This table lists maximum shift of a host atom and outward shift of the neighbours for 15 point defects in crystals that contain hafnium. All values were calculated with PBEsol in the unnamed plane-wave code.

| crystal | crystal structure | defect | max. shift of a host atom (Å) | mean outward shift of neighbours (Å) |
|---|---|---|---|---|
| HfTiSe4 | Pc | Ti vacancy, cell of 23 atoms | 0.772 | 0.095 |
| HfTi3O8 | C222 | Ti vacancy (site 2 of 2), cell of 35 atoms | 0.646 | 0.210 |
| Hf3SnSe2S6 | – | Se vacancy, sheet, cell of 35 atoms | 0.475 | 0.188 |
| Hf3Se2S4 | – | S vacancy (site 2 of 2), sheet, cell of 26 atoms | 0.329 | 0.317 |
| HfTi2VO8 | Pm | O vacancy (site 4 of 8), cell of 23 atoms | 0.279 | 0.233 |
| Hf2Te3S3 | – | Te-on-S antisite (site 3 of 3), sheet, cell of 32 atoms | 0.273 | 0.119 |
| Hf3Ge2 | P4/mbm | Hf vacancy (6-fold site), cell of 29 atoms | 0.153 | -0.072 |
| ScHf6N8 | Fm-3m | Hf vacancy, cell of 29 atoms | 0.141 | 0.110 |
| ZrHfTi2N4 | I-4m2 | Ti vacancy (site 2 of 2), cell of 31 atoms | 0.094 | 0.093 |
| Hf2AgSb3 | P-4m2 | Ag vacancy, cell of 23 atoms | 0.092 | -0.052 |
| HfReSi | P-62m | Hf-on-Re antisite, cell of 27 atoms | 0.086 | 0.064 |
| Hf2AlN | P6_3/mmc | Al-on-Hf antisite, cell of 32 atoms | 0.079 | -0.078 |
| HfTi2N3 | P-3m1 | N vacancy (next to 6 Ti), cell of 23 atoms | 0.076 | 0.076 |
| HfTiSi4 | P2_1/m | Hf-on-Ti antisite, cell of 24 atoms | 0.063 | 0.042 |
| HfMoN2 | P-6m2 | Hf-on-Mo antisite, cell of 36 atoms | 0.055 | 0.050 |

The maximum shift of a host atom ranges from 0.055 Å for the Hf-on-Mo antisite in HfMoN2 to 0.772 Å for the Ti vacancy in HfTiSe4. Crystals with a larger maximum shift of a host atom mostly have a larger outward shift of the neighbours as well.

The Hf vacancy in Hf3Ge2 and the N vacancy in HfTi2N3 run against this tendency. The maximum shift of a host atom of the Hf vacancy in Hf3Ge2 is larger, at 0.153 Å against 0.076 Å. Yet its outward shift of the neighbours is smaller, at -0.072 Å against 0.076 Å. The Ti vacancy in HfTiSe4 and the O vacancy in HfTi2VO8 are a further exception. The Ti vacancy in HfTiSe4 has the larger maximum shift of a host atom, at 0.772 Å against 0.279 Å. Its outward shift of the neighbours is still smaller, at 0.095 Å against 0.233 Å.